A computational survey of band gaps in crystals of four elements

Calculated values of the band gaps are presented for 14 crystals of four elements. The calculations were carried out with VASP at the evGW0@PBEsol level. Structural relaxation was carried out beforehand at the r2SCAN level. The mean atomic mass requires no calculation, as it is fixed by the chemical formula.

| crystal | structure | mean atomic mass (u) | band gap (eV) |
|---|---|---|---|
| Ag2BiSbO4 | C2 | 76.3 | 2.07 |
| Ca2ZrTiO6 | P4/mmm | 31.5 | 3.98 |
| GaPbBO4 | Pnma | 50.2 | 4.67 |
| Cs2BiSbO4 | C2 | 82.6 | 3.86 |
| Na2BiSbO4 | C2 | 55.1 | 2.27 |
| Ga2InAs2P | Imm2 | 72.5 | 1.29 |
| ZrSi2GeO8 | Pm | 29.0 | 3.87 |
| BaGaBO4 | Pnma | 40.3 | 5.82 |
| TiSi2GeO8 | Pm | 25.4 | 4.08 |
| Ba2HfTiO6 | P4/mmm | 59.7 | 4.11 |
| AlGa3As3P | Pmm2 | 61.5 | 1.83 |
| Ba2ZrTiO6 | P4/mmm | 51.0 | 3.92 |
| Si2GeSnO8 | Pm | 31.3 | 4.96 |
| CuBC4N4 | P-43m | 17.8 | 5.78 |

The band gap and the mean atomic mass broadly move in opposite directions: where the former is larger, the latter is usually lower. GaPbBO4 and ZrSi2GeO8 run counter to this tendency. The band gap of GaPbBO4 (4.67 eV) exceeds that of ZrSi2GeO8 (3.87 eV), whereas the mean atomic mass of GaPbBO4 (50.2 u) is higher than that of ZrSi2GeO8 (29.0 u). The largest band gap in the table belongs to BaGaBO4 (5.82 eV), and the smallest to Ga2InAs2P (1.29 eV).